Calculated values of formation energy, volume per atom and elastic constant C11 across crystals that contain tungsten

What follows is a table of formation energy, volume per atom and elastic constant C11 for 11 crystals that contain tungsten, computed with Quantum ESPRESSO at the PBE level.

```
crystal            formation energy (eV/atom)  volume per atom (Å³)  C11 (GPa)
Rb2WI6 (Fm-3m)                          −0.80                 42.58       12.3
Rb2WBr6 (Fm-3m)                         −1.13                 34.31       14.5
Rb2WCl6 (Fm-3m)                         −1.39                 29.45       16.2
TiAl5CoW (P4/mmm)                       −0.17                 14.70      191.2
Li2WGeO6 (R-3)                          −1.99                  9.81      288.3
NiW3 (Cu3Au type)                        0.18                 14.84      316.3
WSiGe (I4mm)                            −0.10                 14.55      357.7
WO3 (P6/mmm)                            −2.11                 15.38      373.5
WSi2 (P6_422)                           −0.27                 13.61      424.2
TiWO4 (I-4m2)                           −2.36                 11.17      499.4
WO3 (ReO3 type)                         −2.11                 13.95      614.0
```

A higher elastic constant C11 mostly goes together with a smaller volume per atom in this set, with some exceptions. Set against Li2WGeO6, WO3 (P6/mmm) breaks the pattern: with 373.5 GPa its elastic constant C11 is higher than the 288.3 GPa of Li2WGeO6, but with 15.38 Å³ its volume per atom is larger than the 9.81 Å³ of Li2WGeO6.